Table of work function, surface energy and density of states near the Fermi level for films that contain nitrogen

We calculated the work function, surface energy and density of states near the Fermi level of 13 films that contain nitrogen with PBE, using Quantum ESPRESSO, and list them in the following table.

| crystal | crystal structure | film | work function (eV) | surface energy (J/m²) | DOS within 0.2 eV of the Fermi level (states/eV per atom) |
|---|---|---|---|---|---|
| Ta4N5(001) | I4/m | 6.4 Å | 2.8 | 1.4 | 0.340 |
| Ti4NbN5(001) | Immm | 22.8 Å | 3.1 | 2.6 | 0.456 |
| LaNiBN(100) | P4/nmm | 7.5 Å | 3.0 | 1.5 | 0.515 |
| NbN(11-20) | NiAs type | 4.5 Å | 4.0 | 2.5 | 0.751 |
| Nb2CN(11-20) | P3m1 | 9.9 Å | 3.8 | 1.4 | 0.564 |
| TaMoN(100) | P4/nmm | 7.7 Å | 4.0 | 3.2 | 0.685 |
| HfTi5N6(100) | C2/m | 19.4 Å | 2.9 | 1.6 | 0.447 |
| HfTiCN(110) | P4/mmm | 11.1 Å | 3.1 | 1.4 | 0.247 |
| Ti2CN(10-10) | R-3m | 4.4 Å | 4.2 | 3.7 | 0.768 |
| VN(10-10) | NiAs type | 9.5 Å | 4.2 | 2.0 | 0.623 |
| VMoN2(10-10) | P-3m1 | 7.3 Å | 4.4 | 2.1 | 0.659 |
| Ti4CN(100) | C2/m | 8.9 Å | 3.8 | 2.0 | 0.867 |
| TiWN2(10-10) | P-3m1 | 9.9 Å | 3.8 | 1.1 | 0.372 |

Crystals with a higher surface energy tend to have a higher density of states near the Fermi level as well. Exceptions exist. One is Ti4NbN5(001), whose surface energy of 2.6 J/m² is higher than the 2.0 J/m² of Ti4CN(100), while its density of states near the Fermi level of 0.456 states/eV per atom is lower than the 0.867 states/eV per atom of Ti4CN(100). HfTi5N6(100) and Nb2CN(11-20) likewise deviate from the trend. With 1.6 J/m², the surface energy of HfTi5N6(100) is higher than the 1.4 J/m² of Nb2CN(11-20), but the density of states near the Fermi level of HfTi5N6(100) is lower: 0.447 states/eV per atom against 0.564 states/eV per atom. The density of states near the Fermi level is highest for Ti4CN(100), at 0.867 states/eV per atom, and lowest for HfTiCN(110), at 0.247 states/eV per atom.